Using VASP 6.6.1 with PBE0, the minimum direct gaps were calculated for 16 crystals that contain magnesium, and the table below gives the values. Relaxed structures were taken from a prior step with PBEsol. The mean atomic mass follows from the chemical formula alone and is not a result of the calculations.

```
crystal      structure  minimum direct gap (eV)  mean atomic mass (u)
Mg4GeC          P4/mmm                      0.8                 30.31
Mg2Hg2TeSe3        R3m                      1.5                101.79
Mg4GeBr4         P-43m                      2.1                 54.39
MgGaInSnN4          Pm                      2.4                 47.95
MgZnCd2Te4          Cm                      2.6                103.11
CaMgAsI           Pmm2                      2.8                 66.55
MgHgS2           P-4m2                      2.9                 72.25
MgZnTe2           P3m1                      2.9                 86.22
MgZnCd2S4         P3m1                      3.4                 55.34
MgZn3Se2S2         R3m                      3.5                 55.31
Na2MgSe2          Ibam                      3.8                 45.65
CaMgZnO3          P3m1                      4.1                 29.63
SrMgFeH6         F-43m                      4.5                 19.31
Mg3ZnSi4N8          P1                      6.4                 22.67
MgH2            rutile                      6.5                  8.77
Mg2SiO4         spinel                      7.7                 20.10
```

- Where the minimum direct gap is larger, the mean atomic mass is mostly lower.
- Compared with Mg4GeC, MgHgS2 has the larger minimum direct gap (2.9 eV against 0.8 eV). Even so, its mean atomic mass is higher: 72.25 u against 30.31 u.
- Mg2SiO4 has the largest minimum direct gap in the table, 7.7 eV, and Mg4GeC the smallest minimum direct gap, 0.8 eV.